Below are change in volume per atom and distance to the site's neighbours of 11 point defects in crystals that contain oxygen. They come from PBE calculations run in VASP.

```
crystal,crystal structure,defect,change in volume (%),mean distance to neighbours (Å)
SiO2,P3_121,11.1% B,-3.62,1.4709
WO3,Cmcm,"25% Ta, +2.4% biaxial strain in the (010) plane",0.23,1.9966
ZrO2,Pnma,"Nb-doped, cell of 24 atoms",-1.03,2.0003
IrO2,P4_2/mnm,"Sb-doped, cell of 24 atoms",1.69,2.0249
BaSrZrTiO6,F-43m,"Ga-doped, cell of 40 atoms",-1.54,2.0637
LiBiO3,R-3c,8.33% N,0.92,2.1564
Na5ReO6,C2/m,6.67% Mg,-2.28,2.1696
ZrHfO4,P2_1,"Cu-doped, cell of 24 atoms",-1.02,2.1709
ScGa2InO6,R3,25% Sn,4.67,2.2158
Ga2CdO4,spinel,"Pb-doped, cell of 28 atoms",4.49,2.3089
NiO,rock salt,"Bi-doped, cell of 32 atoms",6.18,2.3174
```

The distance to the site's neighbours ranges from 1.4709 Å for SiO2 with 11.1% B to 2.3174 Å for Bi-doped NiO. The change in volume per atom and the distance to the site's neighbours tend to rise together. The tendency does not hold for WO3 with 25% Ta and Na5ReO6 with 6.67% Mg. WO3 with 25% Ta has a larger change in volume per atom (0.23 % vs. -2.28 %). Its distance to the site's neighbours is nonetheless smaller (1.9966 Å vs. 2.1696 Å). Sb-doped IrO2 and Cu-doped ZrHfO4 are another exception. Sb-doped IrO2 has the larger change in volume per atom, at 1.69 % against -1.02 %. Yet its distance to the site's neighbours is smaller, at 2.0249 Å against 2.1709 Å.